I calculated the ionisation energy, electron affinity and band gap of 7 films with (110) faces that contain nitrogen with HSE06 in VASP 6.6.1, and the table below lists the results. The structures are not relaxed at this level. I took them from a PBEsol relaxation done beforehand.

| crystal | crystal structure | film | ionisation energy (eV) | electron affinity (eV) | band gap (eV) |
|---|---|---|---|---|---|
| BN(110) | – | 8 Å, B at the surface | 7.51 | 3.65 | 3.86 |
| Ga2PN(110) | – | 8 Å, N at the surface | 5.49 | 4.73 | 0.76 |
| AlN(110) | rock salt | 21.5 Å | 5.41 | 2.99 | 2.42 |
| Sc2AlGaN4(110) | P4/mmm | 10.8 Å | 4.39 | 2.86 | 1.53 |
| Ca2ZnN2(110) | I4/mmm | 10.0 Å | 4.14 | 2.27 | 1.87 |
| Sc2Al5N7(110) | – | 11 Å, Sc at the surface | 4.06 | 1.70 | 2.36 |
| YScN2(110) | P4/mmm | 11.7 Å | 3.72 | 2.73 | 0.99 |

Ga2PN(110) has the largest electron affinity in the table (4.73 eV), and Sc2Al5N7(110) has the smallest electron affinity (1.70 eV). Where the ionisation energy is higher, the electron affinity is usually larger too. The rule is not strict. One exception is BN(110): its ionisation energy is higher than that of Ga2PN(110) (7.51 eV against 5.49 eV), yet its electron affinity is smaller (3.65 eV against 4.73 eV).